### Ionisation energy, minimum direct gap and electron affinity across films that contain titanium

Below are 10 films that contain titanium. The ionisation energy, minimum direct gap and electron affinity shown for them are PBEsol results from VASP. The geometries were fixed in advance. They had been relaxed with PBE.

| crystal | crystal structure | film | ionisation energy (eV) | minimum direct gap (eV) | electron affinity (eV) |
|---|---|---|---|---|---|
| TiSiO4(100) | Cmmm | 15.7 Å | 7.5 | 0.86 | 6.647 |
| TiS2(110) | Pca2_1 | 12.7 Å | 5.5 | 0.52 | 4.992 |
| TiCu4S4(001) | I-42m | 21.4 Å | 5.6 | 1.45 | 4.659 |
| TiO2(010) | Pnma | 5.7 Å | 7.8 | 3.37 | 4.497 |
| MgTi2O5(001) | Cmcm | 15.2 Å | 6.2 | 2.50 | 4.061 |
| SrTiO3(100) | I4/mcm | 11.1 Å | 6.2 | 2.48 | 3.760 |
| KLaTi2O6(100) | I-42m | 11.1 Å | 6.0 | 2.32 | 3.704 |
| HfTiO4(100) | Pmn2_1 | 7.8 Å | 7.4 | 3.86 | 3.586 |
| Mg2Ti3O8(100) | C2/m | 14.6 Å | 5.8 | 2.63 | 3.271 |
| Sr2HfTiO6(100) | I4/m | 11.3 Å | 6.1 | 2.94 | 3.207 |

The electron affinity and the minimum direct gap tend to go opposite ways. A larger electron affinity usually comes with a smaller minimum direct gap. There can be exceptions. Not every pair follows this. For TiO2(010), the electron affinity is 4.497 eV, above the 3.704 eV of KLaTi2O6(100). But the minimum direct gap of TiO2(010) is 3.37 eV, which is larger than the 2.32 eV of KLaTi2O6(100). In the table, HfTiO4(100) has the largest minimum direct gap. That value is 3.86 eV. At the other end sits TiS2(110), with 0.52 eV.